This table holds calculated values for 10 crystals that contain carbon. It gives their density and volume per atom. PBE in VASP 6.6.1 was used. The mean atomic mass comes from the formula, not from the calculations.

```
crystal	density (g/cm³)	volume per atom (Å³)	mean atomic mass (u)
Zr2GeSn2C3 (Cmm2)	5.7	19.35	66
Zr3HfC2N2 (Imm2)	8.4	12.49	63
WMo6C7 (Cm)	9.6	10.44	60
Si4Sn3C (Pm)	4.3	23.43	60
Nb2CN (Imma)	8.0	11.05	53
Cr2CN (P-6m2)	6.6	8.19	33
Si7C (I-42m)	2.5	17.38	26
Si3GeC4 (Pm-3m)	4.8	8.92	26
Na2CuC2O6 (P2_1/c)	2.8	12.21	21
SiC (Ama2)	2.9	11.35	20
```

Crystals with a higher density mostly have a higher mean atomic mass. Compare WMo6C7 and Zr2GeSn2C3. WMo6C7 has a higher density, 9.6 g/cm³ against 5.7 g/cm³. Yet its mean atomic mass is lower, 60 u against 66 u. The atoms of Zr2GeSn2C3 are heavier than those of WMo6C7. They also take more room, with 19.35 Å³ per atom against 10.44 Å³. That makes Zr2GeSn2C3 the less dense of the two. The trend likewise fails for Cr2CN and Si4Sn3C. With 6.6 g/cm³, Cr2CN has a higher density than Si4Sn3C at 4.3 g/cm³. But Cr2CN has a lower mean atomic mass: 33 u against 60 u. Density is mean atomic mass divided by volume per atom. Si4Sn3C has heavier atoms than Cr2CN. But its volume per atom is 23.43 Å³, against 8.19 Å³. So Si4Sn3C is the less dense one. The 4 crystals that contain silicon have a mean density of 3.6 g/cm³. The others have a mean of 6.8 g/cm³.